### Calculated density and volume per atom of crystals that contain bromine

Listed here are density and volume per atom for 12 crystals that contain bromine. They were obtained from calculations with UPET 0.3.1 at the PET-OMat-S level. The mean atomic mass is not a calculated quantity. It follows directly from the chemical formula.

```
crystal       structure  mean atomic mass (u)  density (g/cm³)  volume per atom (Å³)
Cs2CuPbBr6        Fm-3m                101.60              4.9                34.736
Cu5Br4F          I4/mmm                 65.63              5.7                19.214
ZnTl2Br4           P2_1                113.39              5.1                36.613
CsSrBr3              P1                 92.05              3.5                44.066
CsBr          CsCl type                106.41              4.2                42.414
In3BrCl2          P-6m2                 82.54              3.9                34.839
Ti2BrN            P-6m2                 47.41              5.7                13.698
In2Tl2IBr2Cl       P4mm                120.07              5.6                35.294
TiBr2          fluorite                 69.22              4.6                24.799
Cs2Ge2I3Br3        Pmmm                103.15              4.3                39.551
GaAgBrN             R3m                 67.88              6.3                17.805
Ag3BrCl2           Immm                 79.07              5.7                22.968
```

- A higher density mostly goes with a smaller volume per atom in this set.
- The tendency does not hold for In2Tl2IBr2Cl compared with TiBr2. With a higher density (5.6 g/cm³, against 4.6 g/cm³ for TiBr2), In2Tl2IBr2Cl has a larger volume per atom, 35.294 Å³ against 24.799 Å³.
- The higher density of In2Tl2IBr2Cl compared with TiBr2 comes from the mean atomic mass: 120.07 u for In2Tl2IBr2Cl, 69.22 u for TiBr2. This more than offsets the larger volume per atom of In2Tl2IBr2Cl.
- Averaged over the 4 crystals that contain caesium, the density is 4.2 g/cm³, against 5.3 g/cm³ for the remaining crystals.
- The highest density in the table belongs to GaAgBrN (6.3 g/cm³), the lowest to CsSrBr3 (3.5 g/cm³).

Whether each of these crystals can be synthesised is not shown by calculations of this kind, and some are known only on paper.